Using UPET with PET-OMat-S, we calculated the maximum zone-centre phonon frequency without LO shift, density and minimum optical phonon frequency of 10 crystals that contain tantalum. The table summarises these values.

| crystal | structure | max. phonon at Γ, no LO shift (cm⁻¹) | density (g/cm³) | min. optical phonon at Γ (cm⁻¹) |
|---|---|---|---|---|
| Ba2ScTaO6 | P4/mmm | 719.5 | 6.9 | -110.4 |
| Ta3Al2W3C4 | P-3m1 | 687.8 | 12.7 | 45.2 |
| HfTaNb2C4 | R3m | 668.4 | 10.6 | 94.9 |
| Ta2C | R-3m | 665.6 | 14.7 | 127.4 |
| TaAlMoC | P6_3mc | 633.3 | 9.3 | 61.9 |
| TiTaSi2 | Pmc2_1 | 446.9 | 7.8 | 116.0 |
| TaAlCoPt | P4mm | 342.9 | 13.6 | 93.7 |
| Ta3SiGe4 | P-43m | 306.3 | 7.3 | -61.1 |
| TaVCo2 | P4/mmm | 252.3 | 11.1 | 112.5 |
| TaW2 | P-3m1 | 182.8 | 18.1 | 143.4 |

The minimum optical phonon frequency ranges from -110.4 cm⁻¹ for Ba2ScTaO6 up to 143.4 cm⁻¹ for TaW2. There is a general tendency for the minimum optical phonon frequency to be higher in crystals whose density is higher. Not every pair follows this. Although Ta3Al2W3C4 has a higher density than TiTaSi2 (12.7 g/cm³ against 7.8 g/cm³), its minimum optical phonon frequency is lower (45.2 cm⁻¹ against 116.0 cm⁻¹). Some of the phonon frequencies in the table are listed as negative numbers. By convention, these are imaginary frequencies, and their presence means the structure is not stable as it stands.